# Crystals that contain germanium: shear modulus and Debye temperature

For 10 crystals that contain germanium, the shear modulus and Debye temperature given here were computed at the SevenNet-0+D3(BJ) level using SevenNet 0.13.0. The mean atomic mass requires no calculation beyond the chemical formula of each crystal.

| crystal | shear modulus (GPa) | mean atomic mass (u) | elastic Debye temperature (K) |
|---|---|---|---|
| Mg4Si3GeN8 (P1) | 89 | 23 | 754.40 |
| ScTaSiGeO8 (I-4m2) | 87 | 38 | 584.79 |
| In2SiGeO7 (Imma) | 82 | 40 | 544.68 |
| In4SiGe3O14 (R-3m) | 82 | 42 | 533.97 |
| Mg2HfGeO6 (R3) | 76 | 40 | 531.21 |
| Hf4SiGeSn2O16 (Pmmm) | 95 | 55 | 512.25 |
| MgCdGeSnO6 (R3) | 58 | 42 | 454.55 |
| SrCa2Ga3Ge3H3 (R3) | 17 | 50 | 245.07 |
| Na3AlGeSe (Ima2) | 9 | 41 | 200.70 |
| Cs2GePbCl6 (Fm-3m) | 10 | 76 | 166.23 |

The shear moduli range from 9 GPa for Na3AlGeSe to 95 GPa for Hf4SiGeSn2O16. There is a general tendency for the Debye temperature to increase along with the shear modulus, with some departures from it. The trend does not hold for Hf4SiGeSn2O16 and In2SiGeO7. Although the shear modulus of Hf4SiGeSn2O16 is higher (95 GPa compared with 82 GPa), its Debye temperature of 512.25 K is lower than the 544.68 K of In2SiGeO7.